For 14 crystals of four elements, the band gap on the k-point mesh and formation energy were calculated with VASP 6.6.1 at the PBE+U level. The results are given in the table. A gap below 0.1 eV counts as zero. The column for the mean atomic mass is given by the formula and does not depend on the calculations.

| crystal | structure | gap on the k-point mesh (eV) | formation energy (eV/atom) | mean atomic mass (u) |
|---|---|---|---|---|
| K4MgMn3F12 | Im-3m | 3.5 | -3.17 | 28.7 |
| Rb4MgMn3F12 | Im-3m | 3.8 | -3.15 | 37.9 |
| La3V5SiO14 | P1 | 1.7 | -3.06 | 40.2 |
| Ta6FePb2O18 | Cm | 3.1 | -2.94 | 68.3 |
| RbKFe2F6 | P4/mmm | 3.6 | -2.80 | 35.0 |
| Ta2CdCoO7 | Ima2 | 2.1 | -2.59 | 58.7 |
| MnWO3F2 | Cmcm | 3.2 | -2.51 | 46.4 |
| Ti3Mn2Pb5O15 | Pmm2 | 0.0 | -2.28 | 61.2 |
| Mn3CrGeO7 | P6_3 | 0.0 | -2.07 | 33.5 |
| LaCr4Cu3O12 | Immm | 0.4 | -2.04 | 36.5 |
| CoAg2P2O7 | C2/c | 1.8 | -1.92 | 37.4 |
| Na2GdAgI6 | R3 | 2.6 | -1.32 | 107.2 |
| Cs3K3CoO4 | P6_3mc | 0.7 | -1.19 | 58.1 |
| GdNi8As2P3 | Pmmn | 0.0 | -0.54 | 62.1 |

The 4 crystals that contain fluorine have a mean band gap on the k-point mesh of 3.5 eV, while the mean for the others is 1.2 eV. Where the formation energy is higher, the band gap on the k-point mesh is mostly smaller. A departure from this tendency is seen for MnWO3F2 and La3V5SiO14. Although the formation energy of MnWO3F2 (-2.51 eV/atom) is higher than that of La3V5SiO14 (-3.06 eV/atom), its band gap on the k-point mesh is larger, at 3.2 eV against 1.7 eV.